Table of density and longitudinal speed of sound for crystals of space group R-3m that contain fluorine

The following 6 crystals of space group R-3m that contain fluorine are shown with density and longitudinal speed of sound. The calculations used PBEsol and were run in GPAW 26.7.0.

| crystal | density (g/cm³) | longitudinal speed of sound (km/s) |
|---|---|---|
| BaSiF6 | 4.4 | 4.791 |
| BaGeF6 | 4.9 | 4.346 |
| KLuF4 | 5.3 | 4.337 |
| SrPbF4 | 6.2 | 4.247 |
| RbLuF4 | 5.7 | 4.076 |
| CsLuF4 | 6.1 | 3.847 |

The longitudinal speed of sound is highest for BaSiF6 (4.791 km/s) and lowest for CsLuF4 (3.847 km/s). In general, the higher the density, the lower the longitudinal speed of sound.

Compare SrPbF4 and RbLuF4. The density is higher for SrPbF4 (6.2 g/cm³) than for RbLuF4 (5.7 g/cm³). The longitudinal speed of sound is higher for SrPbF4 (4.247 km/s) than for RbLuF4 (4.076 km/s). The longitudinal speed of sound drops at every step along KLuF4 4.337 km/s, RbLuF4 4.076 km/s, CsLuF4 3.847 km/s, where one element moves down its group. Of these crystals, 3 contain lutetium. Their mean longitudinal speed of sound is 4.087 km/s, against 4.461 km/s for the others.